Below are maximum gap near the Fermi level and change in volume per atom for 15 point defects in crystals that contain silicon. All numbers come from PBEsol calculations run in VASP.

| crystal | crystal structure | defect | max. gap near the Fermi level (eV) | change in volume (%) |
|---|---|---|---|---|
| HfSiC2 | R3m | Ta-doped, cell of 28 atoms | 1.1 | −0.878 |
| In2SiGeO7 | Cm | 16.7% Mg | 2.5 | −0.810 |
| Si5SnC6 | P31m | N-doped, cell of 36 atoms | 2.4 | −0.246 |
| Ba2SiO4 | Pnma | Pb-doped, cell of 28 atoms | 4.0 | 0.421 |
| KAlSiO4 | P6_3 | 4.17% N | 3.5 | 0.740 |
| ZnSiAs2 | I-42d | 25% Ga | 0.9 | 0.952 |
| SiC | wurtzite | 5.56% Sb, −0.75% biaxial strain in the (0001) plane | 1.8 | 1.322 |
| TiSiN2O | Cc | Ge-doped, cell of 30 atoms | 2.5 | 1.423 |
| SiGeN2O | Cm | F-doped, cell of 30 atoms | 3.3 | 1.823 |
| ZrSiO4 | F-43m | Al-doped, cell of 24 atoms | 4.9 | 2.699 |
| LaNbSi2O8 | I-4m2 | In-doped, cell of 36 atoms | 1.8 | 3.522 |
| Si7SnC8 | Cm | P-doped, cell of 32 atoms | 0.8 | 3.617 |
| Si2GeSnO8 | Pm | 6.25% F | 1.8 | 4.012 |
| Mg4Si2GeSnN8 | P1 | Sb-doped, cell of 32 atoms | 1.9 | 4.072 |
| CaSiO3 | P-1 | In-doped, cell of 30 atoms | 3.9 | 4.967 |

The maximum gap near the Fermi level and the change in volume per atom do not follow each other in any clear way here.